### Density, elastic constant C13 and effective hole mass computed for a set of crystals of four elements

Listed below are 17 crystals of four elements with their density, elastic constant C13 and effective hole mass, all calculated with PBEsol using VASP.

\begin{tabular}{lrrr}
\hline
crystal & density (g/cm³) & C13 (GPa) & hole mass (mₑ) \\
\hline
CsCdP3O6 (R3) & 3.79 & 22 & 1.1 \\
Y2AlInN4 (R3m) & 6.30 & 96 & 0.6 \\
Mg3Zn2CdSe6 (P31m) & 4.34 & 37 & 0.3 \\
MgZn2CdS4 (I-42m) & 3.85 & 59 & 0.4 \\
ZnBeCdTe3 (P3m1) & 5.64 & 30 & 0.3 \\
Na2Be2SbAs (P-6m2) & 3.48 & 10 & 0.3 \\
Zn3Be2Se4S (I-4m2) & 4.78 & 58 & 0.3 \\
Al3Ga2As3P2 (R3m) & 3.86 & 39 & 0.2 \\
Zn2Al3InO8 (R-3m) & 5.25 & 106 & 1.8 \\
ScInCdO4 (R3m) & 5.82 & 96 & 2.1 \\
Sc2AlGaN4 (P4/mmm) & 4.94 & 132 & 0.3 \\
GaB2As2P (P3m1) & 4.84 & 65 & 0.2 \\
Lu2ScAlO6 (P4/mmm) & 7.81 & 89 & 0.8 \\
YScGaN3 (P3m1) & 5.86 & 100 & 0.6 \\
ScAlGa2Se6 (R3) & 5.24 & 49 & 1.0 \\
CaLiGaP2 (I-4m2) & 3.29 & 27 & 0.4 \\
Sc2AlInN4 (R-3m) & 5.51 & 103 & 0.6 \\
\hline
\end{tabular}

The elastic constant C13 ranges from 10 GPa for Na2Be2SbAs to 132 GPa for Sc2AlGaN4. As a tendency, the density increases with the elastic constant C13. Compared with Lu2ScAlO6, Sc2AlGaN4 goes against the tendency. Its elastic constant C13 is higher (132 GPa against 89 GPa), but its density is lower (4.94 g/cm³ against 7.81 g/cm³).